Using VASP with LDA, the band gap, volume per atom and density were calculated for 15 crystals of space group R3m, and the results are gathered in the table. Unlike the other columns, the mean atomic mass comes from the formula alone rather than from the calculations.

| crystal | band gap (eV) | volume per atom (Å³) | mean atomic mass (u) | density (g/cm³) |
|---|---|---|---|---|
| AgPtRu3 | 0.00 | 14.1 | 121.23 | 14.31 |
| MgHgTe2 | 0.26 | 33.0 | 120.02 | 6.04 |
| HgPbS2 | 0.62 | 28.8 | 117.98 | 6.80 |
| TaWSiC | 0.00 | 13.2 | 101.22 | 12.74 |
| Sb3AsSe3 | 0.72 | 27.8 | 96.73 | 5.78 |
| PdPtS2 | 0.00 | 16.7 | 91.41 | 9.10 |
| AlIn3As3P | 0.28 | 25.5 | 78.40 | 5.11 |
| NbSeS | 0.00 | 19.5 | 67.98 | 5.80 |
| Ge9C | 0.00 | 20.1 | 66.57 | 5.49 |
| ZrHf2Ti2N5 | 0.00 | 10.4 | 61.40 | 9.77 |
| CaMgPt3O8 | 1.36 | 12.1 | 59.82 | 8.23 |
| SiSnC3 | 0.33 | 11.5 | 36.57 | 5.28 |
| MgScGaO4 | 3.39 | 10.9 | 29.00 | 4.41 |
| ZrSi3O8 | 4.40 | 19.7 | 25.29 | 2.14 |
| Si3GeO8 | 4.75 | 17.7 | 23.74 | 2.22 |

The mean band gap is 3.48 eV among the 4 crystals that contain oxygen and 0.20 eV among the rest. In this set the density and the band gap pull in opposite directions: where the density is higher, the band gap is mostly smaller. CaMgPt3O8 does not fit this tendency: its density is higher than that of Ge9C (8.23 g/cm³ against 5.49 g/cm³), yet its band gap is larger (1.36 eV against 0.00 eV).